Computed electron affinity, ionisation energy and minimum direct gap of films that contain yttrium

This table gives the electron affinity, ionisation energy and minimum direct gap of 8 films that contain yttrium. Every value was computed with HSE06@PBE using GPAW. Structures used here were relaxed beforehand with r2SCAN.

\begin{tabular}{lrrrrr}
\hline
crystal & crystal structure & film & electron affinity (eV) & ionisation energy (eV) & minimum direct gap (eV) \\
\hline
YOF(100) & P4/nmm & 7.6 Å & 1.1 & 6.6 & 5.9 \\
KYS2(11-20) & R-3m & 8.1 Å & 1.7 & 5.4 & 3.7 \\
LuYO3(11-20) & P3m1 & 3.6 Å & 1.7 & 6.0 & 4.5 \\
RbYS2(11-20) & R-3m & 6.1 Å & 1.7 & 4.8 & 3.0 \\
Y2Si2O7(010) & P2\_1/c & 16.2 Å & 1.8 & 7.7 & 5.9 \\
YAuO2(10-10) & P6\_3/mmc & 6.1 Å & 2.4 & 6.1 & 3.8 \\
CsYHgSe3(110) & Cmcm & 4.1 Å & 2.6 & 5.4 & 2.9 \\
YTlS2(11-20) & R-3m & 5.9 Å & 2.8 & 4.7 & 2.1 \\
\hline
\end{tabular}

- Values of ionisation energy range from 4.7 eV for YTlS2(11-20) up to 7.7 eV for Y2Si2O7(010).
- As a rule, though not always, the entries with a higher ionisation energy also show a larger minimum direct gap.
- For YAuO2(10-10) (ionisation energy 6.1 eV, minimum direct gap 3.8 eV) and LuYO3(11-20) (ionisation energy 6.0 eV, minimum direct gap 4.5 eV), the tendency fails: the higher ionisation energy belongs to YAuO2(10-10), yet its minimum direct gap is smaller.
- Splitting the table, the 4 crystals that contain oxygen average 6.6 eV in ionisation energy, while the others average 5.1 eV.